Point defects in crystals that contain cobalt: calculated change in volume per atom and maximum atomic spin moment

The change in volume per atom and maximum atomic spin moment reported here for 10 point defects in crystals that contain cobalt are calculated values. I obtained them with PBEsol, as implemented in VASP 6.6.1, and list them in the table.

<table>
<tr><th>crystal</th><th>crystal structure</th><th>defect</th><th>change in volume (%)</th><th>max. spin moment of an atom (μB)</th></tr>
<tr><td>MnGaCo2</td><td>Heusler</td><td>Pb-doped, cell of 32 atoms</td><td>2.68</td><td>2.795</td></tr>
<tr><td>AlCo</td><td>WC type</td><td>Ru-doped, cell of 36 atoms</td><td>0.90</td><td>0.745</td></tr>
<tr><td>Fe2CoNiB4</td><td>Pm</td><td>12.5% Cu</td><td>0.26</td><td>0.517</td></tr>
<tr><td>Co3Cu2</td><td>P-3m1</td><td>5.56% Ru</td><td>0.99</td><td>1.614</td></tr>
<tr><td>YCo5</td><td>P6/mmm</td><td>10% Cu</td><td>0.55</td><td>1.442</td></tr>
<tr><td>Mg4CoO5</td><td>R-3m</td><td>20% N</td><td>-3.02</td><td>0.000</td></tr>
<tr><td>FeCo3Ni3Pt</td><td>P-4m2</td><td>Cu-doped, cell of 32 atoms</td><td>0.27</td><td>2.671</td></tr>
<tr><td>CoPt</td><td>R-3m</td><td>25% Zn</td><td>1.97</td><td>1.741</td></tr>
<tr><td>MnCoTe</td><td>half-Heusler</td><td>Zn-doped, cell of 24 atoms</td><td>4.01</td><td>3.630</td></tr>
<tr><td>Co4SiGe</td><td>Pmc2_1</td><td>6.25% Fe</td><td>0.34</td><td>1.370</td></tr>
</table>

On the whole, the maximum atomic spin moment rises with the change in volume per atom: where the change in volume per atom is larger, the maximum atomic spin moment is mostly larger too. I find a departure from this tendency in Ru-doped AlCo and Cu-doped FeCo3Ni3Pt. The change in volume per atom is 0.90 % for Ru-doped AlCo and 0.27 % for Cu-doped FeCo3Ni3Pt, so it is larger for Ru-doped AlCo, yet the maximum atomic spin moment of Ru-doped AlCo, 0.745 μB, is smaller than the 2.671 μB of Cu-doped FeCo3Ni3Pt. Of the crystals in the table, Zn-doped MnCoTe has the largest change in volume per atom, 4.01 %, and Mg4CoO5 with 20% N has the smallest, -3.02 %.